Using MEAM in LAMMPS 22 Jul 2025, we calculated the lattice parameter a and elastic constant C11 of 7 crystals with the bcc structure, and the results are collected in the table below.

| crystal | a (Å) | C11 (GPa) |
|---|---|---|
| Ni | 2.795 | 91.3 |
| Co | 2.808 | 240.7 |
| Fe | 2.864 | 242.3 |
| Cr | 2.881 | 344.1 |
| V | 3.000 | 233.0 |
| Nb | 3.302 | 243.1 |
| Mg | 3.574 | 46.8 |

Of all the crystals here, Cr has the highest elastic constant C11, at 344.1 GPa, and Mg the lowest elastic constant C11, at 46.8 GPa. In this table, the lattice parameter a does not rise or fall in any consistent way with the elastic constant C11.